### Median optical transition energies for a set of crystals of three elements

The following values of median optical transition energies were calculated for 9 crystals of three elements with HSE06+D3, using VASP. Unlike the other columns, the mean atomic mass follows directly from the formula.

```
crystal          mean atomic mass (u)  median optical transition energy (eV)
NbAlF8 (Amm2)                      27                                 13.495
NbGaF8 (Cmmm)                      31                                 12.963
NbInF8 (Amm2)                      36                                 12.716
ScNbF8 (Amm2)                      29                                 12.254
AgCN (P6mm)                        45                                  8.733
CuCN (P6mm)                        30                                  7.713
AuCN (P6mm)                        74                                  7.159
Zr2PtS6 (P-31m)                    63                                  4.917
Bi2TeSe2 (R-3m)                   141                                  2.980
```

Where the median optical transition energy is higher, the mean atomic mass is usually lower. NbGaF8 and ScNbF8 run against this tendency: NbGaF8 has the higher median optical transition energy (12.963 eV against 12.254 eV), yet its mean atomic mass is higher (31 u against 29 u). Of the crystals listed, NbAlF8 has the highest median optical transition energy (13.495 eV) and Bi2TeSe2 the lowest median optical transition energy (2.980 eV). Moving down the group in the series CuCN 7.713 eV, AgCN 8.733 eV, AuCN 7.159 eV, the median optical transition energy changes direction along the way. Averaged over the 4 crystals that contain niobium, the median optical transition energy is 12.857 eV, against 6.300 eV for the rest.